Here I collect 6 crystals that contain strontium together with their maximum zone-centre phonon frequency without LO shift and basal-plane lattice thermal conductivity at 300 K. All values come from my own PET-MAD-S 1.6 calculations in UPET.

```json
[
  {"crystal": "NaSrP (P-62m)", "max. phonon at Γ, no LO shift (cm⁻¹)": 254, "basal-plane lattice thermal conductivity at 300 K (W/(m K))": 3},
  {"crystal": "Sr2ZnN2 (I4/mmm)", "max. phonon at Γ, no LO shift (cm⁻¹)": 679, "basal-plane lattice thermal conductivity at 300 K (W/(m K))": 5},
  {"crystal": "SrZn2P2 (P-3m1)", "max. phonon at Γ, no LO shift (cm⁻¹)": 299, "basal-plane lattice thermal conductivity at 300 K (W/(m K))": 10},
  {"crystal": "Sr2PBr (R-3m)", "max. phonon at Γ, no LO shift (cm⁻¹)": 234, "basal-plane lattice thermal conductivity at 300 K (W/(m K))": 2},
  {"crystal": "Sr2AsBr (R-3m)", "max. phonon at Γ, no LO shift (cm⁻¹)": 162, "basal-plane lattice thermal conductivity at 300 K (W/(m K))": 2},
  {"crystal": "Sr3SeS2 (P-3m1)", "max. phonon at Γ, no LO shift (cm⁻¹)": 263, "basal-plane lattice thermal conductivity at 300 K (W/(m K))": 7}
]
```

As a rough rule, the higher the maximum zone-centre phonon frequency without LO shift, the higher the basal-plane lattice thermal conductivity at 300 K, with some exceptions. Compare Sr2ZnN2 and SrZn2P2. The maximum zone-centre phonon frequency without LO shift is 679 cm⁻¹ for Sr2ZnN2 and 299 cm⁻¹ for SrZn2P2, the basal-plane lattice thermal conductivity at 300 K 5 W/(m K) and 10 W/(m K). Here the crystal with the higher maximum zone-centre phonon frequency without LO shift has the lower basal-plane lattice thermal conductivity at 300 K, contrary to the trend.